### Computed values of minimum optical phonon frequency and formation energy for crystals of three elements

For 9 crystals of three elements, the minimum optical phonon frequency and formation energy were calculated with HSE06 in the unnamed plane-wave code, and the results are collected in the following table.

| crystal | structure | min. optical phonon at Γ (cm⁻¹) | formation energy (eV/atom) |
|---|---|---|---|
| Zr3WSi2 | Fmm2 | 115.25 | -0.6538 |
| Al3Cu2Ru | P4/mmm | 117.06 | -0.5278 |
| CaMoO4 | I4_1/a | 114.49 | -2.5480 |
| Al3InSe4 | Pm-3m | 58.63 | -0.4119 |
| NiAuSn | I4/mmm | 60.89 | -0.0938 |
| CsSnBr3 | Pnma | -48.32 | -1.3419 |
| FeCo2Pb | Heusler | 123.86 | 0.1027 |
| HfCuN2 | P3m1 | 71.79 | -0.5027 |
| La3GaO | Pm-3m | 76.16 | -1.4597 |

No clear relation between the formation energy and the minimum optical phonon frequency can be discerned in this table. In the table, imaginary phonon frequencies are listed as negative values, and any such value indicates that the structure is not stable in the form considered.